Table of work function and density of states near the Fermi level for films with (10-10) faces

This table collects the calculated work function and density of states near the Fermi level of 6 films with (10-10) faces. All values come from PW91 calculations carried out in GPAW 26.7.0. The structures used had previously been relaxed with PBEsol.

| crystal | crystal structure | film | work function (eV) | DOS within 0.2 eV of the Fermi level (states/eV per atom) |
|---|---|---|---|---|
| CuAg3(10-10) | – | 10 Å, Cu at the surface | 4.504 | 0.29 |
| Ag3Au(10-10) | – | 10 Å, Au at the surface | 4.867 | 0.27 |
| Ag3Pd(10-10) | – | 10 Å, Pd at the surface | 4.832 | 0.31 |
| CdAuSn2(10-10) | – | 12 Å, Sn at the surface | 4.127 | 0.39 |
| Ag(10-10) | – | 10 Å, Ag at the surface | 4.426 | 0.28 |
| MgScPtSi(10-10) | P6_3mc | 11.2 Å | 3.298 | 0.37 |

The values of density of states near the Fermi level span the interval between Ag3Au(10-10), with 0.27 states/eV per atom, and CdAuSn2(10-10), with 0.39 states/eV per atom. Crystals with a higher density of states near the Fermi level tend to have a smaller work function. Ag3Pd(10-10) is an exception: its density of states near the Fermi level is higher than that of Ag(10-10) (0.31 states/eV per atom against 0.28 states/eV per atom), yet its work function is larger (4.832 eV against 4.426 eV).